## Data for sheets that contain tellurium: effective hole mass and minimum direct gap

The table below lists the effective hole mass and minimum direct gap of 9 sheets that contain tellurium, as calculated with GLLB-SC in GPAW. Relaxation of the crystal structures had been carried out with r2SCAN+D3(BJ) in advance.

| crystal | form | hole mass (mₑ) | minimum direct gap (eV) |
|---|---|---|---|
| WTeSe | 3 layers | 0.800 | 0.8 |
| Ga2TeSe | 2 layers | 0.210 | 1.7 |
| MoTeSe | single layer | 0.655 | 1.8 |
| Bi3SbTe6 | single layer | 0.578 | 1.8 |
| WMoTe2S2 | single layer | 0.526 | 1.9 |
| W2TeS3 | 2 layers | 0.781 | 1.9 |
| W2TeSe2S | single layer | 0.474 | 2.0 |
| Mo2TeS3 | single layer | 2.023 | 2.1 |
| GaTe | single layer | 0.363 | 2.3 |

The effective hole mass and the minimum direct gap do not appear to be related in any clear way here. For the 3 crystals that contain molybdenum, the mean effective hole mass is 1.068 mₑ. For the remaining crystals it is 0.534 mₑ. The smallest effective hole mass is obtained for Ga2TeSe, with 0.210 mₑ, and the largest for Mo2TeS3, with 2.023 mₑ.